Calculated formation energy and mean nearest-neighbour distance for crystals of space group Cm that contain nitrogen

For 15 crystals of space group Cm that contain nitrogen, the formation energy and mean nearest-neighbour distance were calculated with r2SCAN. The calculations were done in VASP. The table shows the results.

```
crystal      formation energy (eV/atom)  mean nearest-neighbour distance (Å)
In2PN                           -0.1367                               2.2683
In6SbN5                          0.0739                               2.2212
HfTaW2N4                        -0.9739                               2.1969
Zr2W3MoN6                       -0.7640                               2.1863
Hf2Ti2CN3                       -1.7812                               2.1850
HfTiCN                          -1.5617                               2.1706
Zr2VWN4                         -1.1205                               2.1658
ZrHfTi2MoN5                     -1.6458                               2.1269
Sc3Al3In2N8                     -1.2295                               2.0824
Zr3Hf3N4O6                      -3.0255                               2.0753
Ta3VN5                          -1.2702                               2.0636
AlGa7N8                         -0.8041                               1.9327
AlB3Sb2N2                        0.1325                               1.7821
In2B3P2N3                       -0.1540                               1.7601
Sc2AlB5N8                       -1.1406                               1.5661
```

There is no obvious pattern linking the mean nearest-neighbour distance to the formation energy in these data. Of all crystals in the table, AlB3Sb2N2 has the highest formation energy, at 0.1325 eV/atom. Zr3Hf3N4O6 has the lowest formation energy, at -3.0255 eV/atom. Sc3Al3In2N8 and Zr3Hf3N4O6 have nearly the same mean nearest-neighbour distance, 2.0824 Å and 2.0753 Å. Their formation energy, however, is clearly different: -1.2295 eV/atom against -3.0255 eV/atom.